### Crystals of four elements, calculated band gap and effective electron mass

Using VASP with LAK, we computed the band gap and effective electron mass of 10 crystals of four elements. The table gives the values. Before these calculations, all structures had already been relaxed with r2SCAN+rVV10.

| crystal | band gap (eV) | electron mass (mₑ) |
|---|---|---|
| Sn3Bi6Te11Se (Cm) | 0.827 | 0.17 |
| SnBiSbTe4 (R-3m) | 0.591 | 0.22 |
| ScPbSbBr2 (P-6m2) | 0.740 | 0.42 |
| TaPb2BiO6 (Pmm2) | 1.701 | 0.55 |
| Al2B4As3N3 (Amm2) | 0.886 | 0.60 |
| Al2B4P3N3 (Amm2) | 1.132 | 0.65 |
| TaSn2BiO6 (Pmm2) | 1.990 | 0.67 |
| WMo3Se3S5 (Pm) | 0.955 | 0.70 |
| Ba2TaBiO6 (Pmm2) | 2.190 | 1.40 |
| Ca2TaBiO6 (Pmm2) | 1.729 | 2.23 |

At the top of the range for effective electron mass was Ca2TaBiO6 with 2.23 mₑ. At the bottom was Sn3Bi6Te11Se with 0.17 mₑ. As a tendency, a larger band gap went with a larger effective electron mass in this table. An exception to this was found in TaPb2BiO6 compared with WMo3Se3S5: 1.701 eV against 0.955 eV for the band gap, which is larger for TaPb2BiO6, but 0.55 mₑ against 0.70 mₑ for the effective electron mass, which is smaller for TaPb2BiO6. We split the table into the 4 crystals that contain tantalum and the rest. Their mean effective electron masses were 1.21 mₑ and 0.46 mₑ.